**Calculated Young's modulus, maximum zone-centre phonon frequency without LO shift, Poisson's ratio and density of crystals of space group I4/mmm that contain platinum**

For each of 12 crystals of space group I4/mmm that contain platinum, the table gives the Young's modulus, maximum zone-centre phonon frequency without LO shift, Poisson's ratio and density as calculated with EAM in LAMMPS.

| crystal | Young's modulus (GPa) | max. phonon at Γ, no LO shift (cm⁻¹) | Poisson's ratio | density (g/cm³) |
|---|---|---|---|---|
| Fe4Pt | 228.0 | 292 | 0.319 | 11.9 |
| Fe2PdPt5 | 210.3 | 225 | 0.370 | 17.8 |
| Pd3Pt5 | 180.4 | 210 | 0.392 | 18.1 |
| Ta8Pt | 171.7 | 152 | 0.350 | 16.9 |
| NiCu2Pt | 159.8 | 277 | 0.352 | 13.5 |
| Fe2PdPt | 152.8 | 247 | 0.369 | 13.2 |
| Cu8Pt | 147.9 | 251 | 0.310 | 11.1 |
| Fe2NiPt | 124.7 | 269 | 0.380 | 12.9 |
| Cu2AgPt | 121.8 | 238 | 0.357 | 13.2 |
| Fe2CoPt | 119.2 | 268 | 0.387 | 12.8 |
| Al4Pt | 105.6 | 302 | 0.330 | 6.4 |
| Au8Pt | 78.9 | 114 | 0.421 | 19.5 |

The densities and maximum zone-centre phonon frequencies without LO shift broadly run in opposite directions: crystals with a higher density mostly show a lower maximum zone-centre phonon frequency without LO shift. One departure from the tendency involves NiCu2Pt and Cu8Pt. Although NiCu2Pt has the higher density of the two, at 13.5 g/cm³ against 11.1 g/cm³, its maximum zone-centre phonon frequency without LO shift of 277 cm⁻¹ is higher than the 251 cm⁻¹ of Cu8Pt. Of the crystals listed, Al4Pt has the highest maximum zone-centre phonon frequency without LO shift (302 cm⁻¹) and Au8Pt the lowest maximum zone-centre phonon frequency without LO shift (114 cm⁻¹).